**Table of minimum direct gap, ionisation energy and electron affinity for films with (0001) faces**

The values in this table are calculated minimum direct gap, ionisation energy and electron affinity for 6 films with (0001) faces, obtained with SCAN as implemented in VASP 6.6.1. Structures used here come from an earlier relaxation with r2SCAN.

```
crystal        crystal structure    film  minimum direct gap (eV)  ionisation energy (eV)  electron affinity (eV)
GeO2(0001)                P3_221   5.7 Å                      2.6                    8.46                    5.93
B6P(0001)                   R-3m   7.9 Å                      1.6                    5.71                    4.20
Na3Sb(0001)             P6_3/mmc  14.3 Å                      1.0                    2.90                    1.94
Ga2O3(0001)                 R-3c   4.5 Å                      2.8                    6.35                    3.57
Zr2HfS6(0001)              P-3m1   8.7 Å                      1.0                    5.70                    4.73
ScInO3(0001)                 R-3  19.1 Å                      3.4                    6.43                    2.99
```

The ionisation energy and the minimum direct gap tend to rise together: a higher ionisation energy usually goes with a larger minimum direct gap. The tendency does not hold for GeO2(0001) and Ga2O3(0001). Although the ionisation energy of GeO2(0001), 8.46 eV, is higher than that of Ga2O3(0001), 6.35 eV, its minimum direct gap of 2.6 eV is smaller than the 2.8 eV of Ga2O3(0001). Of the crystals, 3 contain oxygen. Their mean minimum direct gap is 2.9 eV, compared with 1.2 eV for the remainder.